MACE-MPA-0 calculations in MACE 0.3.16 give the minimum optical phonon frequency, volume per atom, density and Young's modulus shown below for 7 crystals that contain cobalt.

| crystal | structure | min. optical phonon at Γ (cm⁻¹) | volume per atom (Å³) | density (g/cm³) | Young's modulus (GPa) |
|---|---|---|---|---|---|
| HoGa3Cd2Co | P-4m2 | 56.2 | 19.5 | 8.012 | 98 |
| Co6SiGeSn | P-6 | 74.4 | 12.7 | 8.335 | 122 |
| Cr3Co3Ge2 | P-6m2 | 76.2 | 11.6 | 8.554 | 162 |
| Cd2Co3Ni3C2 | P4mm | 83.5 | 11.4 | 8.780 | 182 |
| MnCoNiPd | Pmm2 | 124.2 | 12.9 | 8.971 | 193 |
| CoAuGe2 | Pmn2_1 | 41.5 | 16.0 | 10.413 | 87 |
| Ta3Co2Cu | P4/mmm | 62.5 | 14.5 | 13.857 | 143 |

The density and the Young's modulus show no clear relation in this table. Of all entries, Ta3Co2Cu has the highest density, at 13.857 g/cm³, and HoGa3Cd2Co the lowest, at 8.012 g/cm³.